### A table of crystals of space group I-42m with their lattice parameter a, c-axis lattice thermal conductivity at 300 K and formation energy

We consider 9 crystals of space group I-42m. Their lattice parameter a, c-axis lattice thermal conductivity at 300 K and formation energy, given in the table, are results of PBEsol calculations carried out in VASP 6.6.1. The mean atomic mass is given for reference. It is determined by the formula rather than by the calculations.

```
crystal     a (Å)  c-axis lattice thermal conductivity at 300 K (W/(m K))  mean atomic mass (u)  formation energy (eV/atom)
Al2GaInN4   4.568                                                   60.07                  36.8                       −0.88
NiSi3P4     5.163                                                   33.73                  33.4                       −0.28
MgZn3S4     5.433                                                   19.96                  43.6                       −0.96
Al3InP4     5.569                                                   22.87                  40.0                       −0.48
MgZn3Se4    5.717                                                   11.84                  67.0                       −0.79
MgZn3Te4    6.166                                                   11.66                  91.4                       −0.49
Al3InSb4    6.253                                                   15.14                  85.4                       −0.10
CdAg2SiTe4  6.263                                                    1.18                 108.3                       −0.12
CdAg2SnTe4  6.409                                                    1.59                 119.7                       −0.16
```

Of the crystals in the table, Al2GaInN4 has the highest c-axis lattice thermal conductivity at 300 K, at 60.07 W/(m K), and CdAg2SiTe4 the lowest, at 1.18 W/(m K). The mean atomic mass and the c-axis lattice thermal conductivity at 300 K tend to move in opposite directions: where the mean atomic mass is higher, the c-axis lattice thermal conductivity at 300 K is mostly lower. The tendency does not hold in every case. Compare Al2GaInN4 and NiSi3P4: the former has the higher mean atomic mass (36.8 u against 33.4 u), but its c-axis lattice thermal conductivity at 300 K is higher (60.07 W/(m K) against 33.73 W/(m K)).